**Band gaps of crystals of space group P4/mmm that contain oxygen**

The table below lists the band gaps of 9 crystals of space group P4/mmm that contain oxygen, calculated with LDA in GPAW. Structural relaxation had been done earlier, with PBEsol. The column for mean atomic mass needs no calculation, since it follows from the chemical formula.

```
crystal    band gap (eV)  mean atomic mass (u)
BaSrTi2O6            1.8                    42
BaZrAl2O6            1.7                    38
SrZrTi2O6            0.0                    37
BaSrZr2O6            3.2                    50
BaTi2SnO6            1.4                    45
SrCaCu2O4            0.0                    40
Sr2TiNbO6            0.0                    41
BaHf2PbO6            3.4                    80
BaSrHf2O6            3.5                    68
```

The band gap and the mean atomic mass tend to rise together: a larger band gap usually comes with a higher mean atomic mass. For BaZrAl2O6 (band gap 1.7 eV, mean atomic mass 38 u) and Sr2TiNbO6 (band gap 0.0 eV, mean atomic mass 41 u), the tendency fails: the larger band gap belongs to BaZrAl2O6, yet its mean atomic mass is lower. For the 6 crystals in the table that contain barium, the mean band gap comes to 2.5 eV. The remaining crystals have a mean of 0.0 eV.